**Summary: elastic constant C12 and effective hole mass of crystals that contain silicon**

For 12 crystals that contain silicon I computed the elastic constant C12 and effective hole mass with PBE in GPAW. The table gives the results.

```
crystal           structure  C12 (GPa)  hole mass (mₑ)
SnSiO3     cubic perovskite        165            0.40
SiGe5N8               F-43m        162            0.70
ZrSi5N8                R-3m        137            0.62
TiNiSi         half-Heusler        105            1.11
TiSi3C4                P3m1        103            0.72
Mg2SiSnN4               I-4         97            1.09
Si5GeSnC5                R3         88            0.58
Si3PbC4                P3m1         86            0.58
Si3Ge                  P3m1         45            0.19
Si7Ge5                 P3m1         43            0.15
SiGe               wurtzite         40            0.15
SiGe                   R-3m         39            0.09
```

- The elastic constant C12 and the effective hole mass tend to go together: a higher elastic constant C12 mostly comes with a larger effective hole mass.
- SnSiO3 and Mg2SiSnN4 go against this. SnSiO3 has the higher elastic constant C12 of the two (165 GPa against 97 GPa), but its effective hole mass of 0.40 mₑ is smaller than the 1.09 mₑ of Mg2SiSnN4.
- The mean elastic constant C12 is 132 GPa for the 3 crystals that contain nitrogen and 79 GPa for the remaining ones.